Listed in this table are 12 crystals of space group Fddd, together with their density, maximum zone-centre phonon frequency without LO shift and volume per atom. All values were calculated with PBE using the unnamed code.

| crystal | density (g/cm³) | max. phonon at Γ, no LO shift (cm⁻¹) | volume per atom (Å³) |
|---|---|---|---|
| K2Au2GeSe4 | 5.3 | 268.7 | 29.8 |
| K2Ag2GeSe4 | 4.3 | 268.7 | 29.2 |
| K2Na2GeSe4 | 3.0 | 273.4 | 31.7 |
| LiAuTe | 6.8 | 286.2 | 27.0 |
| LiAuS | 6.7 | 340.9 | 19.5 |
| ZrSi2 | 4.9 | 365.7 | 16.7 |
| HfSi2 | 8.0 | 369.1 | 16.2 |
| K2Li2GeSe4 | 3.2 | 392.6 | 27.5 |
| NbSi2 | 5.6 | 402.8 | 14.8 |
| TaSi2 | 8.9 | 416.8 | 14.8 |
| VSi2 | 4.6 | 465.1 | 12.8 |
| LiAuO | 9.1 | 495.1 | 13.3 |

Taken as a whole, the table shows a lower maximum zone-centre phonon frequency without LO shift for crystals whose volume per atom is larger. Compare K2Li2GeSe4 and LiAuS: the volume per atom is larger for K2Li2GeSe4 (27.5 Å³ against 19.5 Å³), whereas the maximum zone-centre phonon frequency without LO shift of K2Li2GeSe4 is higher (392.6 cm⁻¹ against 340.9 cm⁻¹). This does not follow the tendency. Taking separately the 4 crystals that contain potassium, one obtains a mean volume per atom of 29.6 Å³. The remaining crystals give 16.9 Å³. Of the crystals in the table, K2Na2GeSe4 has the largest volume per atom, at 31.7 Å³, and VSi2 the smallest, at 12.8 Å³. Whether each of these crystals can actually be prepared is not established by such calculations. Some are known only as theoretical structures.